Formation energy and degree of spin polarisation near the Fermi level across crystals of space group P-3m1

The table below lists formation energy and degree of spin polarisation near the Fermi level for 11 crystals of space group P-3m1. These are calculated values, obtained with PBE using GPAW. The mean atomic mass column comes from the chemical formula alone, not from the calculations.

```
crystal	mean atomic mass (u)	formation energy (eV/atom)	degree of spin polarisation (%)
ScNiAu2O4	70.20	-1.323	89.43
MnTl2CoBr6	100.21	-0.724	61.54
VMnSb2	87.35	-0.010	36.96
CoRu4	92.64	0.049	10.47
MnTl2CoI6	128.40	-0.450	53.42
CrGeTe2	94.96	-0.012	86.35
Ba2MnCrO6	47.76	-2.271	78.08
ScMnAu2O4	69.73	-1.579	100.00
MnFe5	55.69	0.124	8.86
CeIn2As2	103.92	-0.384	75.73
MnTl2CoCl6	73.53	-0.920	53.26
```

In most cases, a crystal whose degree of spin polarisation near the Fermi level is higher has a formation energy that is lower. The trend does not hold everywhere. CrGeTe2 has a higher degree of spin polarisation near the Fermi level than MnTl2CoCl6 (86.35 % vs. 53.26 %), and still its formation energy (-0.012 eV/atom) is higher than that of MnTl2CoCl6 (-0.920 eV/atom).

Another exception shows up when ScNiAu2O4 is compared with Ba2MnCrO6. The degree of spin polarisation near the Fermi level of ScNiAu2O4 is higher, 89.43 % against 78.08 %, yet its formation energy is higher: -1.323 eV/atom for ScNiAu2O4 and -2.271 eV/atom for Ba2MnCrO6. In MnTl2CoCl6 53.26 %, MnTl2CoBr6 61.54 %, MnTl2CoI6 53.42 %, where only one element moves down its group, the degree of spin polarisation near the Fermi level goes up at some steps and down at others.